Change in volume per atom and substitution energy in a set of point defects in crystals that contain calcium

Here are change in volume per atom and substitution energy for 15 point defects in crystals that contain calcium. Every value was calculated with r2SCAN, using the unnamed code.

```
crystal,crystal structure,defect,change in volume (%),substitution energy (eV)
CaMoO4,I4_1/a,"Sc-doped, cell of 48 atoms",-2.73,0.583
Ca2SnO4,Pbam,"V-doped, cell of 28 atoms",-2.20,-2.084
CaB3C3,R3m,"Zr-doped, cell of 28 atoms",-2.03,-0.574
Ca4In4SbAs3,R3m,"P-doped, cell of 48 atoms",-1.25,-0.299
CaNi4O8,R-3m,"N-doped, cell of 26 atoms",-1.01,3.160
CaPdBN,P4/nmm,"Sr-doped, cell of 64 atoms",0.65,0.302
Ca3Zn2Cu2P4,P-3m1,"Ge-doped, cell of 33 atoms",1.15,1.495
CaSi2,R-3m,"Sr-doped, cell of 24 atoms",1.41,0.140
CaCuP,P6_3/mmc,"Au-doped, cell of 24 atoms",1.82,0.032
Ca5P8,C2/m,"K-doped, cell of 26 atoms",2.03,2.908
CaNiGe,P4/nmm,"In-doped, cell of 24 atoms",2.62,0.672
CaNi3O4,Pm-3n,"S-doped, cell of 32 atoms",3.83,3.002
CaO,rock salt,"Si-doped, cell of 32 atoms",6.14,11.168
Ca2NCl,R-3m,"Si-doped, cell of 28 atoms",6.34,4.290
Ca2SiO4,I4/mmm,"Se-doped, cell of 35 atoms",8.49,8.015
```

Mostly, the crystals with a higher substitution energy also show a larger change in volume per atom. Against the tendency, N-doped CaNi4O8 and Au-doped CaCuP stand the other way round in change in volume per atom: N-doped CaNi4O8 has the higher substitution energy (3.160 eV vs. 0.032 eV), but a change in volume per atom of -1.01 %, which is smaller than 1.82 %. Si-doped CaO has the highest substitution energy here (11.168 eV), and V-doped Ca2SnO4 the lowest (-2.084 eV). Defect energies are for the neutral state, taking the pure elements as the source and sink of atoms.